## On the lattice parameter a and density of crystals of space group I-4m2 that contain selenium

The following table lists 9 crystals of space group I-4m2 that contain selenium together with their lattice parameter a and density, values that were obtained from PET-OMAD-S+D3(BJ) calculations carried out in UPET 0.3.1. The column of mean atomic masses stands apart from the rest, as these values follow from the formula rather than from the calculations.

| crystal | a (Å) | density (g/cm³) | mean atomic mass (u) |
|---|---|---|---|
| MgZn2SeS2 | 3.88 | 4.0 | 49.7 |
| RbZn2AsSe | 4.42 | 4.6 | 74.0 |
| Zn7Se2S5 | 3.81 | 4.7 | 55.4 |
| Zn2CdSeS2 | 3.91 | 5.0 | 64.4 |
| Zn5Te3Se2 | 4.13 | 5.8 | 86.8 |
| Cd5Te3Se2 | 4.42 | 6.0 | 110.3 |
| SnBiSbSe4 | 5.74 | 6.8 | 109.3 |
| Hg3Te2Se | 4.47 | 8.2 | 156.0 |
| Hg5Te3Se2 | 4.45 | 8.2 | 154.4 |

The mean atomic mass and the lattice parameter a broadly move together in this set, so that crystals with a higher mean atomic mass mostly show a larger lattice parameter a as well. An exception can be seen in Hg5Te3Se2 compared with SnBiSbSe4, since Hg5Te3Se2 has a higher mean atomic mass (154.4 u as opposed to 109.3 u) but a smaller lattice parameter a (4.45 Å as opposed to 5.74 Å). Cd5Te3Se2 and SnBiSbSe4 have nearly the same mean atomic mass, 110.3 u and 109.3 u, yet their values of lattice parameter a differ clearly, at 4.42 Å and 5.74 Å. The largest lattice parameter a in the table is found for SnBiSbSe4, namely 5.74 Å, and the smallest for Zn7Se2S5, namely 3.81 Å. For the 5 crystals that contain zinc, the lattice parameter a averages 4.03 Å, whereas for the remaining crystals it averages 4.77 Å.